For 7 crystals that contain oxygen, the volume per atom, formation energy, band gap and density were calculated with PBE in Quantum ESPRESSO and are given in the table.

| crystal | volume per atom (Å³) | formation energy (eV/atom) | band gap (eV) | density (g/cm³) |
|---|---|---|---|---|
| Al2SiO5 (Pnma) | 10.740 | -2.910 | 4.960 | 3.1 |
| TaNbO5 (Pmn2_1) | 14.219 | -2.754 | 2.224 | 5.9 |
| SrLi2TaNbO7 (P4/mmm) | 12.125 | -2.751 | 1.626 | 5.6 |
| AlBiO4 (P6_3mc) | 26.401 | -1.344 | 0.591 | 3.1 |
| ZrTi3S5O3 (Amm2) | 17.968 | -1.830 | 0.000 | 3.4 |
| TiIrO4 (I-4m2) | 12.241 | -1.716 | 0.000 | 6.9 |
| TiMnZnO4 (Imma) | 11.375 | -2.086 | 0.000 | 4.8 |

Crystals with a higher formation energy tend to have a larger volume per atom. The tendency does not hold for TiMnZnO4 and TaNbO5. Although TiMnZnO4 has a higher formation energy, -2.086 eV/atom against -2.754 eV/atom, its volume per atom of 11.375 Å³ is smaller than the 14.219 Å³ of TaNbO5. AlBiO4 has the largest volume per atom in the set, 26.401 Å³, while Al2SiO5 has the smallest volume per atom, 10.740 Å³.